## Calculated distance to the site's neighbours and change in volume per atom of point defects in crystals that contain germanium

This table holds 7 point defects in crystals that contain germanium. The distance to the site's neighbours and change in volume per atom shown for each were calculated with PBEsol in GPAW.

```
crystal,crystal structure,defect,mean distance to neighbours (Å),change in volume (%)
Si2Ge3Sn,P3m1,16.7% Sb,2.70,4.862
Ti3GeC2,P6_3/mmc,25% Sn,3.01,1.979
Si5Ge,I-4m2,"Sb-doped, cell of 30 atoms",2.59,1.527
SiGe,zinc blende,12.5% Au,2.47,1.490
Si2GeC,Pmn2_1,6.25% Al,2.06,0.735
Si5Ge2C3,C2,6.67% Al,2.04,0.358
Si13Ge3,Cm,3.85% P,2.35,-0.779
```

The largest distance to the site's neighbours in the table belongs to Ti3GeC2 with 25% Sn (3.01 Å), the smallest to Si5Ge2C3 with 6.67% Al (2.04 Å). I see a tendency for change in volume per atom and distance to the site's neighbours to go up together, with some exceptions. Among the exceptions I count Si2Ge3Sn with 16.7% Sb and Ti3GeC2 with 25% Sn. Here the crystal with the larger change in volume per atom, Si2Ge3Sn with 16.7% Sb (4.862 % against 1.979 %), has the smaller distance to the site's neighbours (2.70 Å against 3.01 Å).